# Mean nearest-neighbour distance and band gap computed for single layers

The following table gives calculated mean nearest-neighbour distance and band gap for 19 single layers. The calculations used r2SCAN and were carried out with VASP 6.6.1.

```
crystal         mean nearest-neighbour distance (Å)  band gap (eV)
Nb2Se3S                                      2.5294           0.00
TaMoTe3Se                                    2.6583           0.00
TaSnS4                                       2.4901           0.00
NbW3Te8                                      2.7378           0.00
W2SnTeSe2S3                                  2.4967           0.00
Y3I2Cl                                       2.8749           0.00
Ta2Sn2Se5S3                                  2.5578           0.00
TiSiTe                                       2.6686           0.00
LaI2                                         3.3831           0.00
HfSnSeS3                                     2.5661           0.30
GaSnSbS4                                     2.6437           0.58
CuMoTeO6                                     1.8493           0.67
SbAsTeSe2                                    2.8102           0.79
Zr2PtSe6                                     2.5883           1.01
WMoTe3S                                      2.5645           1.12
GaIn2Sb3S9                                   2.5503           1.24
CdGe5O6                                      1.9638           1.51
AgBr                                         2.7412           2.23
Sb2As2I6Br3Cl3                               2.5315           3.13
```

The mean nearest-neighbour distance ranges from 1.8493 Å for CuMoTeO6 to 3.3831 Å for LaI2. The band gap does not follow the mean nearest-neighbour distance in any evident way within this set. Nb2Se3S and Sb2As2I6Br3Cl3 differ little in the mean nearest-neighbour distance, at 2.5294 Å and 2.5315 Å, but their band gap, 0.00 eV and 3.13 eV, is distinctly different.